Below are 10 crystals that contain chromium. For each, formation energy and maximum zone-centre phonon frequency without LO shift were computed with PBEsol in SIESTA.

| crystal | structure | formation energy (eV/atom) | max. phonon at Γ, no LO shift (cm⁻¹) |
|---|---|---|---|
| TaCr | Cmmm | 0.15 | 245.9 |
| HfCrMo2 | P2/m | 0.13 | 257.1 |
| CrNi4 | I4/m | -0.04 | 290.7 |
| CsCrS2 | R-3m | -1.11 | 312.8 |
| VCr | CsCl type | -0.08 | 325.2 |
| YCrGe3 | P6_3/mmc | -0.40 | 341.6 |
| Cr2Al | I4/mmm | -0.09 | 395.0 |
| Cr2S3O3 | Cmmm | -0.91 | 812.9 |
| CrWO6 | P4/mmm | -1.84 | 884.8 |
| TiCrH | Amm2 | -0.14 | 1810.7 |

Crystals with a higher formation energy tend to have a lower maximum zone-centre phonon frequency without LO shift. Cr2Al and CsCrS2 go against this. Cr2Al has the higher formation energy (-0.09 eV/atom against -1.11 eV/atom) but the higher maximum zone-centre phonon frequency without LO shift (395.0 cm⁻¹ against 312.8 cm⁻¹). The highest maximum zone-centre phonon frequency without LO shift belongs to TiCrH (1810.7 cm⁻¹), and the lowest maximum zone-centre phonon frequency without LO shift to TaCr (245.9 cm⁻¹).